Computed change in volume per atom, maximum gap near the Fermi level and distance to the site's neighbours of point defects in crystals that contain antimony

This table covers 12 point defects in crystals that contain antimony. The change in volume per atom, maximum gap near the Fermi level and distance to the site's neighbours shown for each were calculated with PBEsol, with VASP as the code.

```
crystal     crystal structure                      defect  change in volume (%)  max. gap near the Fermi level (eV)  mean distance to neighbours (Å)
CdSb2O6                 P-31m  Sn-doped, cell of 27 atoms                  0.20                                1.42                             2.07
TiCoSb           half-Heusler  Pb-doped, cell of 24 atoms                  0.94                                0.95                             2.58
SrMg2Sb2                P-3m1  Cd-doped, cell of 30 atoms                 −0.06                                0.82                             2.89
Al5Sb2P3                I-4m2                       4% Zn                 −0.30                                0.74                             2.40
Al6Sb5As                   Pm  Te-doped, cell of 24 atoms                  0.24                                0.73                             2.74
Al2In2SbP3                 Pm  Ge-doped, cell of 32 atoms                  0.80                                0.71                             2.51
ScPtSb           half-Heusler  Au-doped, cell of 24 atoms                  1.06                                0.57                             2.79
InAlSb2                  P3m1                    11.1% Zn                 −1.50                                0.48                             2.61
Al2SbAs                   R3m                      25% Si                 −3.54                                0.37                             2.45
AlSb                 wurtzite  Si-doped, cell of 36 atoms                 −0.31                                0.35                             2.65
Al4Sb3P                    Cm                    8.33% Te                  0.17                                0.34                             2.74
Al4GaSb3P2                R3m  As-doped, cell of 30 atoms                  0.72                                0.24                             2.53
```

Comparing the maximum gap near the Fermi level with the change in volume per atom across the table shows no clear pattern.